The following data cover 8 crystals of two elements. Their product of resistivity and mean free path, Drude plasma energy, density of states near the Fermi level and Fermi velocity were calculated with LDA, using FLEUR. All crystal structures were relaxed beforehand with r2SCAN.

| crystal | structure | resistivity × mean free path (×10⁻¹⁶ Ω m²) | Drude plasma energy (eV) | DOS within 0.2 eV of the Fermi level (states/eV per atom) | mean Fermi velocity (×10⁵ m/s) |
|---|---|---|---|---|---|
| IrW | P4/mmm | 7.96 | 7.3 | 0.4 | 7.88 |
| RhW | P4/mmm | 7.65 | 7.2 | 0.5 | 7.52 |
| AgPd | R-3m | 9.08 | 6.3 | 0.5 | 6.43 |
| TaPt | P4/mmm | 8.43 | 6.5 | 0.6 | 6.19 |
| TaAu | P4/mmm | 7.49 | 6.8 | 0.7 | 5.99 |
| AuPd | R-3m | 9.13 | 6.0 | 0.7 | 4.71 |
| RhIr | R-3m | 3.63 | 9.7 | 1.1 | 6.07 |
| PtIr | R-3m | 4.22 | 8.4 | 1.3 | 4.79 |

Crystals with a larger product of resistivity and mean free path tend to have a lower Drude plasma energy. IrW is an exception: its product of resistivity and mean free path is larger than that of TaAu (7.96 ×10⁻¹⁶ Ω m² against 7.49 ×10⁻¹⁶ Ω m²), yet its Drude plasma energy is higher (7.3 eV against 6.8 eV). The mean Drude plasma energy is 8.5 eV for the 3 crystals that contain iridium and 6.6 eV for the remainder.